Crystals of space group P-6m2: density, minimum optical phonon frequency and formation energy

The table below lists the calculated density, minimum optical phonon frequency and formation energy of 12 crystals of space group P-6m2, obtained with SevenNet-0 in SevenNet 0.13.0. Only the mean atomic mass was obtained without calculation, simply from the formula.

```
crystal      density (g/cm³)  min. optical phonon at Γ (cm⁻¹)  mean atomic mass (u)  formation energy (eV/atom)
Ta3Cu5                  12.2                            -39.7                 107.6                        0.28
Ta2W3C5                 14.6                             53.8                  97.3                       -0.12
NiCu2Te3                 6.3                           -104.1                  94.8                       -0.01
In2NiCu2Ag               9.0                            -61.9                  87.2                        0.09
Co4GeBi                 10.5                            -96.4                  86.2                        0.23
GaCo4Bi                 10.4                            -80.7                  85.7                        0.23
TiNbCu2                  7.4                             68.0                  67.0                        0.15
InCuPCl                  4.3                            -31.1                  61.2                        0.05
HfGeO4                   3.4                            -79.6                  52.5                       -2.50
NaInPCl                  2.6                            -60.2                  51.1                       -0.48
Li2TaNbP2F2              5.9                            -88.7                  48.5                       -1.25
NiCu2S3                  4.7                           -102.3                  47.0                       -0.19
```

Reading down the column, TiNbCu2 has the highest minimum optical phonon frequency, 68.0 cm⁻¹, and NiCu2Te3 the lowest, -104.1 cm⁻¹. No clear connection between mean atomic mass and minimum optical phonon frequency can be read from these values. Among the crystals, 3 contain nickel. Their mean minimum optical phonon frequency is -89.4 cm⁻¹, while that of the others is -39.4 cm⁻¹. In the table, a negative frequency stands for an imaginary one. An imaginary frequency means that the structure is not stable in this form.